The volume per atom, lattice parameter b and density of 12 crystals of space group Pm that contain sulfur are given below. These values come from calculations with LDA in CP2K.

```
crystal	volume per atom (Å³)	b (Å)	density (g/cm³)
Cd4Te2SeS	29.639	4.3706	5.714
Pb6Te2Se3S	28.223	4.3058	8.665
Cd4TeSe2S	28.123	4.2986	5.663
In4Te2SeS	30.532	4.1051	5.612
Bi2Sb6Te6SeS5	27.596	4.1040	6.479
GeSnSb4Te5S3	27.515	4.0995	6.089
Ge2Sb4Te5S3	26.796	4.0671	6.048
Zn2CdHgSe2S2	23.034	4.0104	6.000
Zn2CdHgS4	21.473	3.9121	5.529
Ga8Se7S	23.306	3.7059	5.088
TiMoS4	16.872	3.1758	4.463
Fe2Sb2PS	15.870	3.1053	7.294
```

The lattice parameter b ranges from 3.1053 Å for Fe2Sb2PS to 4.3706 Å for Cd4Te2SeS. So Cd4Te2SeS has the largest value, and Fe2Sb2PS has the smallest. A tendency appears when we sort by the volume per atom. As the volume per atom becomes larger, the lattice parameter b mostly becomes larger.

An example against the trend is In4Te2SeS compared with Pb6Te2Se3S. With 30.532 Å³ against 28.223 Å³, In4Te2SeS has the larger volume per atom. Its lattice parameter b, however, is smaller: 4.1051 Å against 4.3058 Å. Some crystals here contain tellurium, namely 7 of them. Their lattice parameter b averages 4.1930 Å. The rest average 3.5819 Å.